Calculated values of volumes per atom for 15 crystals of space group Imma follow. Method: LDA. Program: VASP. Mean atomic mass is derived from composition and is not a calculated result.

```
crystal   volume per atom (Å³)  mean atomic mass (u)
MgCuHg                  17.070                 96.15
ScAlMgO4                10.419                 22.89
MgZnCu                  14.165                 51.08
GeSnTe2                 27.977                111.63
Sn                      26.363                118.71
MgAgPt                  17.297                109.08
MgSi2O4                 10.307                 20.64
MgGe2O4                 11.222                 33.37
MgSn2O4                 13.409                 46.53
TaNbC2                  10.847                 74.47
RbVFeO6                 12.363                 32.03
BaSrO2                  18.540                 64.24
ScZnAlO4                10.332                 28.76
MgH2                    16.160                  8.77
WMoO6                   13.623                 46.97
```

The volume per atom is largest for GeSnTe2 and smallest for MgSi2O4, at 27.977 Å³ and 10.307 Å³. As a rule, the volume per atom is larger where the mean atomic mass is higher. TaNbC2 and MgH2 run against the tendency. TaNbC2 has the higher mean atomic mass, 74.47 u against 8.77 u, yet the smaller volume per atom, 10.847 Å³ against 16.160 Å³. The volume per atom rises at every step down the group: MgSi2O4 10.307 Å³, MgGe2O4 11.222 Å³, MgSn2O4 13.409 Å³.